Surface energy and density of states near the Fermi level for a set of films with (100) faces

We calculated the surface energy and density of states near the Fermi level of 10 films with (100) faces with PBEsol, using the unnamed code. The results are given in the table.

| crystal | crystal structure | film | surface energy (J/m²) | DOS within 0.2 eV of the Fermi level (states/eV per atom) |
|---|---|---|---|---|
| WGeSn(100) | C2/m | 4.3 Å | 1.32 | 1.27 |
| NbPSe(100) | Immm | 5.1 Å | 1.42 | 0.68 |
| AlCu(100) | C2/m | 3.9 Å | 1.54 | 0.48 |
| HfTiSi2(100) | Pmn2_1 | 5.5 Å | 2.13 | 0.53 |
| WMoN2(100) | Pmm2 | 10.0 Å | 2.15 | 0.49 |
| ZrTiSi2(100) | P2_1/m | 15.4 Å | 2.03 | 0.52 |
| Ba2Cu3O5(100) | Cmmm | 7.9 Å | 0.65 | 0.78 |
| Zr2SiGe(100) | Pmn2_1 | 9.6 Å | 1.87 | 0.39 |
| PdPt4(100) | C2/m | 4.0 Å | 2.20 | 1.82 |
| La3Sc(100) | Imm2 | 7.2 Å | 0.93 | 1.72 |

The surface energy ranges from 0.65 J/m² for Ba2Cu3O5(100) to 2.20 J/m² for PdPt4(100). No clear relation between the density of states near the Fermi level and the surface energy is apparent in these data. The mean surface energy is 2.01 J/m² over the 3 crystals that contain silicon and 1.46 J/m² over the remaining ones.